**Crystals of space group R3m that contain phosphorus, elastic constant C11 and estimated Vickers hardness**

This table lists the elastic constant C11 and estimated Vickers hardness of 10 crystals of space group R3m that contain phosphorus, which I calculated with MACE-MPA-0 in MACE. The column with the mean atomic mass comes from the formulas, not from the calculations.

| crystal | C11 (GPa) | mean atomic mass (u) | estimated Vickers hardness (GPa) |
|---|---|---|---|
| GaBP2 | 143.6 | 35.6 | 7 |
| B7Sb3P4 | 200.6 | 40.3 | 9 |
| In8As4P3N | 98.3 | 82.8 | 4 |
| Al3B2As3P2 | 136.3 | 38.9 | 6 |
| Ga4InP5 | 131.1 | 54.9 | 6 |
| In5P4N | 113.7 | 71.2 | 4 |
| InBP2 | 84.3 | 46.9 | 3 |
| Al8As4P3N | 137.6 | 38.9 | 5 |
| Al5As2P3 | 152.8 | 37.8 | 6 |
| Ga8As4P3N | 129.5 | 60.3 | 6 |

Of all the crystals here, B7Sb3P4 has the highest estimated Vickers hardness (9 GPa) and InBP2 the lowest estimated Vickers hardness (3 GPa). As a rule, the estimated Vickers hardness is higher where the elastic constant C11 is higher, though not in every case. Al8As4P3N has a higher elastic constant C11 than Ga8As4P3N (137.6 GPa against 129.5 GPa), yet its estimated Vickers hardness is lower (5 GPa against 6 GPa). Of the crystals in the table, 4 contain indium. Their mean estimated Vickers hardness is 4 GPa, while the others average 6 GPa. In the series Al8As4P3N 5 GPa, Ga8As4P3N 6 GPa, In8As4P3N 4 GPa, only one element changes, moving down a group of the periodic table, but the estimated Vickers hardness neither rises nor falls all the way.

Some of the crystals in this data set exist only on paper, and calculations like these do not show which of them can be made.